**Elastic constant C12, Young's modulus, elastic constant C44 and formation energy across crystals that contain aluminium**

Below are calculated elastic constant C12, Young's modulus, elastic constant C44 and formation energy for 6 crystals that contain aluminium. Method: PBE, program: Quantum ESPRESSO.

```
crystal             C12 (GPa)  Young's modulus (GPa)  C44 (GPa)  formation energy (eV/atom)
Al2GaSb3 (P3m1)            29                     73       26.0                      -0.171
Al2GaInSb4 (P-42m)         33                     66       33.1                      -0.148
Al4Sb3As (P-43m)           38                     78       39.3                      -0.232
AlAs (zinc blende)         49                    100       51.0                      -0.490
Al2GaP3 (P3m1)             49                    121       42.9                      -0.566
Ba2NbAlO6 (P4/mmm)        101                    246      115.8                      -2.870
```

The formation energy runs from -2.870 eV/atom for Ba2NbAlO6 up to -0.148 eV/atom for Al2GaInSb4. Read the table by Young's modulus from top to bottom, and you get the order by formation energy from bottom to top.